Each row of the table is one of 9 point defects in crystals that contain tantalum. The columns give the gap between filled and empty levels and maximum atomic spin moment from PBEsol calculations. Quantum ESPRESSO 7.5 was used for all of them. The crystal structures were relaxed beforehand with PBE.

| crystal | crystal structure | defect | gap between filled and empty levels (eV) | max. spin moment of an atom (μB) |
|---|---|---|---|---|
| Ta2O5 | Cmmm | Mo-doped, cell of 28 atoms | 0.38 | 0.4 |
| ScTaSi2O8 | I-4m2 | 25% Al | 0.00 | 0.1 |
| LiTaO3 | R-3 | Li interstitial, cell of 41 atoms | 0.02 | 0.1 |
| TaNbO5 | Pmm2 | O interstitial, cell of 29 atoms | 0.94 | 1.4 |
| Ba2TaAlO6 | P4/mmm | Ta vacancy, cell of 39 atoms | 0.00 | 0.5 |
| Li2TaNbO6 | R3 | F interstitial, cell of 41 atoms | 0.00 | 0.2 |
| TaGaC2 | R3m | Ga-on-Ta antisite, cell of 28 atoms | 0.00 | 0.0 |
| YTaO4 | P2/c | Y-on-Ta antisite, cell of 24 atoms | 0.14 | 0.5 |
| Sr4TaAlO8 | C2/m | 12.5% N | 0.46 | 0.6 |

A larger gap between filled and empty levels usually means a larger maximum atomic spin moment in this table. The link is a tendency, not an exact one. One exception is the Li interstitial in LiTaO3 against the Ta vacancy in Ba2TaAlO6. The Li interstitial in LiTaO3 has the larger gap between filled and empty levels (0.02 eV against 0.00 eV). Yet its maximum atomic spin moment is smaller: 0.1 μB against 0.5 μB.